We calculated the Young's modulus, transverse speed of sound and Poisson's ratio of 10 crystals of space group Pm-3m with PBEsol, using VASP. The results are collected in the table. The mean atomic mass in the table is not a result of the calculations. It follows directly from the formula.

```
crystal   Young's modulus (GPa)  transverse speed of sound (km/s)  Poisson's ratio  mean atomic mass (u)
Al4P3N                    182.3                              4.82             0.26                  26.9
K4ClF3                     36.5                              2.51             0.27                  31.1
K3NaBr4                    22.2                              1.74             0.28                  57.5
Ca3VSe4                    92.0                              2.94             0.23                  60.9
Rb3BrO                     28.1                              1.77             0.25                  70.5
Sc4Sb3P                   108.1                              2.86             0.27                  72.0
Ba3CdO4                    96.0                              2.39             0.31                  73.5
Ca3SnTe4                   60.3                              2.20             0.26                  93.7
ScPb3S4                    73.0                              2.00             0.32                  99.3
Hg3PbTe4                   46.3                              1.34             0.35                 164.9
```

- On the whole, a higher Young's modulus goes together with a higher transverse speed of sound in this table.
- The tendency does not hold for ScPb3S4 and K4ClF3. With 73.0 GPa against 36.5 GPa, ScPb3S4 has the higher Young's modulus, but with 2.00 km/s against 2.51 km/s, its transverse speed of sound is lower.
- No crystal in the table exceeds the Young's modulus of Al4P3N, which is 182.3 GPa, and none falls below that of K3NaBr4, which is 22.2 GPa.